# Table of density of states near the Fermi level and work function for films with (11-20) faces

For 7 films with (11-20) faces, r2SCAN calculations in the unnamed code yield the density of states near the Fermi level and work function shown in the table. We relax all structures with PBE before these calculations.

| crystal | crystal structure | film | DOS within 0.2 eV of the Fermi level (states/eV per atom) | work function (eV) |
|---|---|---|---|---|
| Ti2AlC(11-20) | P6_3/mmc | 4.6 Å | 0.7 | 3.756 |
| NbMo2CN2(11-20) | P3m1 | 5.8 Å | 0.6 | 4.297 |
| Nb4PC2S(11-20) | P-6m2 | 5.0 Å | 0.5 | 4.038 |
| HfWN2(11-20) | P-6m2 | 8.8 Å | 0.5 | 4.337 |
| NaCu4Sb2(11-20) | R-3m | 10.7 Å | 0.4 | 4.285 |
| Al2AsP(11-20) | R-3m | 12.7 Å | 0.3 | 4.789 |
| In2SbP(11-20) | R-3m | 4.0 Å | 0.2 | 4.767 |

A higher density of states near the Fermi level usually goes with a smaller work function in this set. One exception is NbMo2CN2(11-20) compared with Nb4PC2S(11-20). Its density of states near the Fermi level is higher (0.6 states/eV per atom against 0.5 states/eV per atom), while its work function is larger (4.297 eV against 4.038 eV).